The table below lists the band gap, ionisation energy and surface energy of 14 films that contain bismuth, calculated with PBE in GPAW.

\begin{tabular}{lrrrrr}
\hline
crystal & crystal structure & film & band gap (eV) & ionisation energy (eV) & surface energy (J/m²) \\
\hline
Sr4Bi2O(100) & I4/mmm & 10.1 Å & 0.16 & 2.77 & 0.655 \\
Sr2AgAuBi2(11-20) & P-6m2 & 9.8 Å & 0.28 & 3.83 & 0.560 \\
Bi4AsTe4I(010) & C2/m & 8.7 Å & 0.36 & 4.91 & 0.268 \\
BiSbO4(010) & Cmmm & 3.7 Å & 0.63 & 6.17 & 0.685 \\
AgBiAsI(11-20) & P3m1 & 8.5 Å & 0.63 & 5.17 & 0.235 \\
ZnBi(001) & Pbca & 4.2 Å & 0.74 & 4.10 & 0.216 \\
CdSnBiP(11-20) & R3m & 4.5 Å & 0.78 & 4.85 & 0.334 \\
BiSb3Te4S2(010) & Cm & 8.3 Å & 1.09 & 4.79 & 0.332 \\
NaBiSe2(001) & Fd-3m & 15.1 Å & 1.36 & 4.86 & 0.218 \\
TlBiSe2(11-20) & R-3m & 4.3 Å & 1.61 & 4.92 & 0.175 \\
BiSeCl(001) & Pnma & 7.8 Å & 1.78 & 6.05 & 0.071 \\
BiSI(010) & Pnma & 8.3 Å & 2.14 & 5.97 & 0.186 \\
BiAsO4(001) & I4\_1/a & 5.9 Å & 2.52 & 7.26 & 0.406 \\
CsBiF6(11-20) & R-3 & 8.2 Å & 3.14 & 9.60 & 0.062 \\
\hline
\end{tabular}

The lowest ionisation energy belongs to Sr4Bi2O(100), at 2.77 eV. The highest belongs to CsBiF6(11-20), at 9.60 eV. Looking down the columns, the crystals with the larger band gap usually also have the higher ionisation energy. NaBiSe2(001) and BiSbO4(010) go against this. The band gap of NaBiSe2(001) is larger (1.36 eV against 0.63 eV), but its ionisation energy is lower than that of BiSbO4(010) (4.86 eV against 6.17 eV).